We start from 10 crystals that contain hafnium. For each of them the table gives the mean nearest-neighbour distance and band gap, calculated at the revPBE level with the unnamed code.

| crystal | structure | mean nearest-neighbour distance (Å) | band gap (eV) |
|---|---|---|---|
| HfN | rock salt | 2.284 | 0.0 |
| HfIr3 | Cu3Au type | 2.815 | 0.0 |
| HfNb2Si6 | C222 | 2.616 | 0.0 |
| KLaHf2S6 | P4/mmm | 2.690 | 0.6 |
| HfGe5N8 | Pm | 1.877 | 1.5 |
| KLaHf2O6 | P4/mmm | 2.240 | 3.3 |
| HfO2 | rutile | 2.113 | 3.9 |
| HfO2 | Pbca | 2.122 | 4.0 |
| SrHfO3 | I4/mcm | 2.213 | 4.1 |
| HfO2 | P4_2/nmc | 2.072 | 4.7 |

Compare the band gap with the mean nearest-neighbour distance: where the first is larger, the second is usually smaller. Compare SrHfO3 with HfGe5N8. Although SrHfO3 has the larger band gap of the two (4.1 eV against 1.5 eV), its mean nearest-neighbour distance of 2.213 Å is larger than the 1.877 Å of HfGe5N8. If we take only the 5 crystals that contain oxygen, we find a mean band gap of 4.0 eV, compared with 0.4 eV for all others.